The following values are calculated, not measured: minimum direct gaps for 16 crystals of space group P-3m1 that contain selenium, obtained with LDA in FLEUR. The crystal structures had been relaxed with PBE+D3(BJ) before these calculations. For clarity, the mean atomic mass is derived from the formula and is not a calculated result.

| crystal | mean atomic mass (u) | minimum direct gap (eV) |
|---|---|---|
| Al2SeS2 | 39.4 | 0.28 |
| Al2Se3 | 58.2 | 1.06 |
| Ga2SeS | 62.6 | 0.96 |
| TiSn2Se2S4 | 63.5 | 0.25 |
| ZrSeS | 67.4 | 1.04 |
| MoSeS | 69.0 | 1.58 |
| Sn2Se3S | 84.4 | 0.65 |
| GaInSe2 | 85.6 | 0.21 |
| Ga2TeSe | 86.5 | 0.21 |
| ZrSn3Se8 | 89.9 | 0.64 |
| ZrSn4Se10 | 90.4 | 0.63 |
| Hf3Se2S4 | 91.3 | 1.19 |
| HfSeS | 96.5 | 1.36 |
| MoTeSe | 100.8 | 1.28 |
| HfSnSe4 | 102.2 | 0.83 |
| Hf2SnSe6 | 105.5 | 0.84 |

The minimum direct gap does not follow the mean atomic mass in any recognisable pattern here. For the 3 crystals that contain gallium, the minimum direct gap averages 0.46 eV. The remaining crystals average 0.89 eV. For ZrSn3Se8 the mean atomic mass is 89.9 u, and for Hf3Se2S4 it is 91.3 u, so the two are close. Their minimum direct gaps, however, are 0.64 eV and 1.19 eV.